**Table of density of states near the Fermi level and Fermi velocity for crystals of the WC type**

Calculations with LDA in VASP gave the density of states near the Fermi level and Fermi velocity shown below for 14 crystals of the WC type. The crystal structures were relaxed beforehand with a different method, PBEsol.

```
crystal  DOS within 0.2 eV of the Fermi level (states/eV per atom)  mean Fermi velocity (×10⁵ m/s)
TiAu                                                         1.500                           2.102
CoAg                                                         1.356                           2.655
CoCu                                                         1.184                           2.824
FeNi                                                         1.148                           2.852
CoNi                                                         1.090                           2.975
CoRh                                                         1.493                           2.992
CoPd                                                         1.069                           3.264
CoPt                                                         1.027                           3.596
CuRu                                                         1.225                           3.725
TaC                                                          0.797                           3.807
RuMo                                                         0.894                           5.150
MoP                                                          0.387                           6.262
MoN                                                          0.533                           6.379
WN                                                           0.489                           7.355
```

- Sorting by Fermi velocity shows a tendency: a higher Fermi velocity is usually paired with a lower density of states near the Fermi level.
- Compare CoRh and CoCu. The Fermi velocity is 2.992 ×10⁵ m/s for CoRh and 2.824 ×10⁵ m/s for CoCu, and the density of states near the Fermi level is 1.493 states/eV per atom for CoRh and 1.184 states/eV per atom for CoCu. The crystal with the higher Fermi velocity thus has the higher density of states near the Fermi level, against the tendency.
- The series CoNi 1.090 states/eV per atom, CoPd 1.069 states/eV per atom, CoPt 1.027 states/eV per atom replaces one element by the next one down its group. The density of states near the Fermi level decreases at every step.